## Computed density of states near the Fermi level and work function of selected films with (0001) faces

Below are the density of states near the Fermi level and work function of 9 films with (0001) faces. None of these values is measured: each was calculated with LDA, using PySCF. Structural relaxation was done beforehand, with PBEsol.

| crystal | crystal structure | film | DOS within 0.2 eV of the Fermi level (states/eV per atom) | work function (eV) |
|---|---|---|---|---|
| Ga2InAu2(0001) | – | 13 Å, Ga at the surface | 0.353 | 4.3 |
| GaInAu2Sn(0001) | – | 13 Å, Sn at the surface | 0.551 | 4.4 |
| Ti(0001) | hcp | 9.2 Å | 1.681 | 4.5 |
| SnSb3(0001) | – | 15 Å, Sn at the surface | 0.687 | 4.8 |
| Mo3Sn(0001) | – | 9 Å, Sn at the surface | 0.476 | 5.1 |
| Pd2Rh3(0001) | – | 11 Å, Pd at the surface | 1.933 | 5.3 |
| CdMo6Sn(0001) | – | 9 Å, Cd at the surface | 0.900 | 5.4 |
| Pd(0001) | hcp | 9.1 Å | 2.258 | 5.7 |
| Fe3Ru2(0001) | – | 10 Å, Ru at the surface | 1.174 | 5.7 |

At the top of the range for density of states near the Fermi level is Pd(0001), with 2.258 states/eV per atom. At the bottom is Ga2InAu2(0001), with 0.353 states/eV per atom. On the whole, the work function is larger where the density of states near the Fermi level is higher. The trend does not hold everywhere. Compare Ti(0001) and Mo3Sn(0001), with a density of states near the Fermi level of 1.681 states/eV per atom and 0.476 states/eV per atom respectively. Although Ti(0001) has the higher density of states near the Fermi level, its work function of 4.5 eV is smaller than the 5.1 eV found for Mo3Sn(0001). The mean density of states near the Fermi level is 0.653 states/eV per atom among the 4 crystals that contain tin and 1.480 states/eV per atom among the remainder.